**Band gap, in-plane Young's modulus and mean nearest-neighbour distance in single layers, calculated values**

We tabulate the band gap, in-plane Young's modulus and mean nearest-neighbour distance for 7 single layers. Every entry was calculated. The method is PW91, and the program is GPAW.

| crystal | band gap (eV) | in-plane Young's modulus (N/m) | mean nearest-neighbour distance (Å) |
|---|---|---|---|
| WS2 | 1.796 | 137.64 | 2.4203 |
| PbO2 | 1.343 | 75.48 | 2.2294 |
| Al2SeS | 2.039 | 73.87 | 2.3999 |
| Ga2SeS | 1.983 | 71.07 | 2.4346 |
| PtTe2 | 0.721 | 60.51 | 2.7025 |
| CdI2 | 2.473 | 20.77 | 3.0277 |
| CaI2 | 3.921 | 17.06 | 3.1588 |

- WS2 has the highest in-plane Young's modulus in the table, at 137.64 N/m. CaI2 has the lowest, at 17.06 N/m.
- The mean nearest-neighbour distance mostly falls as the in-plane Young's modulus grows. A few crystals may break this pattern.
- Compare WS2 with PbO2. The in-plane Young's modulus is higher for WS2, at 137.64 N/m against 75.48 N/m. The mean nearest-neighbour distance of WS2, 2.4203 Å, is nevertheless larger than that of PbO2, 2.2294 Å.
- The 3 crystals that contain sulfur have a mean in-plane Young's modulus of 94.19 N/m. The remaining crystals average 43.45 N/m.